Computed volume per atom and elastic constant C33 of crystals of space group I-4m2

For 11 crystals of space group I-4m2, the volume per atom and elastic constant C33 given below were computed with UPET at the PET-OMat-S level. Calculations of this kind do not establish whether all of these crystals can be synthesised, and some of them exist only as hypothetical structures.

| crystal | volume per atom (Å³) | C33 (GPa) |
|---|---|---|
| Ga2TlSb3 | 32.9 | 53.4 |
| Ga2TlAs3 | 26.4 | 78.5 |
| Ga2SbAs2P | 26.1 | 95.8 |
| Al2InAsP2 | 23.5 | 102.3 |
| Ga2TlP3 | 23.2 | 95.4 |
| Si5Sn | 22.6 | 121.1 |
| Al5As3P2 | 22.4 | 110.8 |
| CaFeCoSb2 | 20.3 | 106.2 |
| HfCoWSi2 | 15.1 | 299.6 |
| MgCu4O5 | 11.7 | 128.1 |
| Si6PbC7 | 11.4 | 326.8 |

Among the crystals considered, Si6PbC7 has the highest elastic constant C33 (326.8 GPa), while Ga2TlSb3 has the lowest (53.4 GPa). The elastic constant C33 generally runs counter to the volume per atom, being lower in crystals whose volume per atom is larger. A counterexample is given by Si5Sn and CaFeCoSb2. With a volume per atom of 22.6 Å³, Si5Sn exceeds CaFeCoSb2 (20.3 Å³) in this respect, but its elastic constant C33, 121.1 GPa, is higher than the 106.2 GPa found for CaFeCoSb2. Separating the 3 crystals that contain silicon from the rest gives mean elastic constant C33 values of 249.2 GPa and 96.3 GPa, respectively. For Ga2TlP3 95.4 GPa, Ga2TlAs3 78.5 GPa, Ga2TlSb3 53.4 GPa, the elastic constant C33 decreases consistently as the varied element moves down its group.